### Crystals with the wurtzite structure: elastic constant C12, elastic constant C11, elastic constant C13 and lattice parameter a

For 10 crystals with the wurtzite structure, the elastic constant C12, elastic constant C11, elastic constant C13 and lattice parameter a were calculated with PET-OMAD-S+D3(BJ) in UPET and are given in the table.

```
crystal  C12 (GPa)  C11 (GPa)  C13 (GPa)  a (Å)
InSb            32      67.42      25.54   4.54
CdTe            39      61.52      32.05   4.52
AlSb            40      94.76      29.59   4.29
InAs            48      92.29      35.16   4.25
InP             53     110.98      42.49   4.11
CdS             58      85.61      49.10   4.08
AlAs            54     119.13      35.36   3.97
InN            113     208.75      95.97   3.52
ZnO            130     199.18     114.35   3.21
AlN            139     383.05     102.19   3.10
```

Lattice parameter a and elastic constant C12 tend to move in opposite directions in this table. CdS and AlAs do not fit. The lattice parameter a is larger for CdS (4.08 Å against 3.97 Å), while the elastic constant C12 of CdS is higher (58 GPa against 54 GPa). The largest lattice parameter a in the table belongs to InSb (4.54 Å), the smallest to AlN (3.10 Å).